Crystals of space group R-3m: densities of states near the Fermi level

Values of densities of states near the Fermi level for 10 crystals of space group R-3m are given below. They were calculated with VASP 6.6.1 at the r2SCAN level. Structures were taken from an earlier relaxation with PBE. Unlike the other columns, the mean atomic mass follows directly from the formula.

```
crystal	DOS within 0.2 eV of the Fermi level (states/eV per atom)	mean atomic mass (u)
ZnPbTe2	0.102	131.94
Ga2PCl	0.316	51.47
Hf2SiC	0.343	99.27
In2PCl	0.351	74.02
Al2PCl	0.379	30.10
Ni4CuAuSn2	0.510	91.59
GaFe3Bi	0.513	89.25
GaInP2	0.523	61.62
Ni4CuAgSn2	0.527	80.45
FeRu	1.236	78.46
```

The density of states near the Fermi level ranges from 0.102 states/eV per atom for ZnPbTe2 to 1.236 states/eV per atom for FeRu. We find no clear trend of the mean atomic mass with the density of states near the Fermi level in this set. Down the group, with only one element changed, the density of states near the Fermi level changes direction along the way: Al2PCl 0.379 states/eV per atom, Ga2PCl 0.316 states/eV per atom, In2PCl 0.351 states/eV per atom.